**Computed band gaps for crystals of space group P3m1**

For 12 crystals of space group P3m1, the band gaps were calculated with PBE+D3 in SIESTA and are given below. The crystal structures had been relaxed beforehand with PBE. Mean atomic masses are taken from the chemical formula, not calculated.

```
crystal,band gap (eV),mean atomic mass (u)
AlGa3Sb2As2,0.0,78.7
GaInAsP,0.2,72.6
ZnCdHgTe3,0.2,126.9
Zn5CdO6,0.3,44.6
InBSbP,0.3,69.6
Mg3Zn3Cd2O8,0.7,38.9
Al5GaIn2N8,1.0,34.1
Al2InN3,1.2,35.1
Al3As2P,1.4,43.6
Al2AsP,1.8,40.0
AlCuNCl,2.0,35.0
AlB5N6,3.3,13.8
```

Where the mean atomic mass is higher, the band gap is usually smaller. Al2AsP has a higher mean atomic mass than Al5GaIn2N8, 40.0 u against 34.1 u, but a larger band gap, 1.8 eV against 1.0 eV. This runs against the trend. AlB5N6 marks the upper end of the band gap range with 3.3 eV, and AlGa3Sb2As2 the lower end with 0.0 eV.